Calculated formation energy, band gap and effective electron mass of crystals of space group I-4

The table lists formation energy, band gap and effective electron mass for 8 crystals of space group I-4, calculated with SCAN+rVV10 in VASP 6.6.1. Unlike the other columns, mean atomic mass is taken from the formula rather than calculated.

```
crystal     formation energy (eV/atom)  band gap (eV)  mean atomic mass (u)  electron mass (mₑ)
Na2CuPS4                        -0.855            2.4                 33.59                 2.0
Mg2GeSnAs4                      -0.329            1.0                 67.45                 0.1
CuAg2PS4                        -0.325            1.6                 54.81                 0.2
AlGaTe5                         -0.288            1.4                104.96                 0.4
Zn2SiSnP4                       -0.287            1.4                 50.18                 0.4
InAg2BSe4                       -0.271            0.9                 82.16                 0.1
CuAu2PS4                        -0.143            0.6                 77.09                 0.1
InB4Sb4P                         0.324            0.9                 67.61                 0.3
```

Of all entries, InB4Sb4P has the highest formation energy (0.324 eV/atom) and Na2CuPS4 the lowest (-0.855 eV/atom). Crystals with a higher formation energy mostly have a smaller band gap. Compare AlGaTe5 with Mg2GeSnAs4. With -0.288 eV/atom, AlGaTe5 has the higher formation energy (against -0.329 eV/atom), yet its band gap of 1.4 eV is larger than the 1.0 eV of Mg2GeSnAs4. For the 3 crystals that contain copper, the mean formation energy comes to -0.441 eV/atom. The remaining crystals give -0.170 eV/atom.